This table holds distance to the site's neighbours and change in volume per atom of 11 point defects in crystals that contain cadmium. Each value is a PBEsol result from VASP.

\begin{tabular}{lrrrr}
\hline
crystal & crystal structure & defect & mean distance to neighbours (Å) & change in volume (\%) \\
\hline
Cd3TeSe2 & P3m1 & As-doped, cell of 24 atoms & 2.5823 & -2.06 \\
CdHg4Te5 & I-4m2 & 25\% In & 2.8741 & 3.22 \\
MgZn4Cd3O8 & P3m1 & 12.5\% Ni & 1.9491 & -0.31 \\
CdAs2 & I4\_122 & 6.25\% Se & 2.6671 & 0.86 \\
Cd4Te3Se & R3m & 25\% In & 2.8524 & 4.59 \\
ZnCdO2 & P3m1 & 25\% Mg & 2.0106 & 0.13 \\
Na5Cd2As3 & I4/mmm & 10\% Ba & 3.3558 & 6.87 \\
Zn3CdTe2S2 & Cmm2 & 16.7\% Ga, −2\% biaxial strain in the (010) plane & 2.5312 & 1.25 \\
CdSe & wurtzite & Bi-doped, cell of 36 atoms & 2.8120 & 1.47 \\
CdO & wurtzite & Al-doped, cell of 36 atoms & 1.8090 & -2.38 \\
CdSnSb2 & I-42d & 25\% In, +0.75\% biaxial strain in the (001) plane & 2.8133 & -0.30 \\
\hline
\end{tabular}

The distance to the site's neighbours ranges from 1.8090 Å for Al-doped CdO to 3.3558 Å for Na5Cd2As3 with 10% Ba. As a rule, where the distance to the site's neighbours is larger, the change in volume per atom is larger too. The tendency does not always hold. For CdSnSb2 with 25% In, the distance to the site's neighbours is larger than for Zn3CdTe2S2 with 16.7% Ga (2.8133 Å against 2.5312 Å), and still its change in volume per atom is smaller (-0.30 % against 1.25 %). Similar distance to the site's neighbours does not mean similar change in volume per atom. For Cd4Te3Se with 25% In and CdSnSb2 with 25% In, the distance to the site's neighbours is 2.8524 Å and 2.8133 Å, the change in volume per atom 4.59 % and -0.30 %.